## Results for crystals of space group Pm-3: mean nearest-neighbour distance and density

I calculated the mean nearest-neighbour distance and density of 17 crystals of space group Pm-3 with PBE, using Quantum ESPRESSO, and the values are collected below. Unlike the other columns, the mean atomic mass follows directly from the formula.

```
crystal,mean nearest-neighbour distance (Å),density (g/cm³),mean atomic mass (u)
V6GaSi,2.3866,6.27,50.4
V6FeNi,2.3798,6.92,52.5
V6NiCu,2.3916,6.90,53.5
V6SiSn,2.3714,6.65,56.6
V6AlSb,2.4154,6.51,56.8
CaMgPt6O8,2.1174,11.49,85.2
GaMo6As,2.5501,9.83,90.0
NiRhMo6,2.5199,10.22,92.2
Nb6ZnSn,2.6729,8.49,92.7
CaPt6PbO8,2.1471,12.48,96.6
NiIrMo6,2.5220,11.40,103.3
CoIrMo6,2.5128,11.39,103.4
Nb6HgSn,2.7264,9.72,109.6
Nb6AuIr,2.6369,11.19,118.3
PtIrMo6,2.5638,12.79,120.4
AlPtW6,2.5568,17.42,165.6
Ta6AuSb,2.7088,15.93,175.6
```

Of all entries, Nb6HgSn shows the largest mean nearest-neighbour distance, at 2.7264 Å, while the smallest mean nearest-neighbour distance belongs to CaMgPt6O8, at 2.1174 Å. Most crystals with a higher mean atomic mass also have a larger mean nearest-neighbour distance. Compared with V6AlSb, CaPt6PbO8 has a higher mean atomic mass (96.6 u against 56.8 u) and still a mean nearest-neighbour distance that is smaller (2.1471 Å against 2.4154 Å).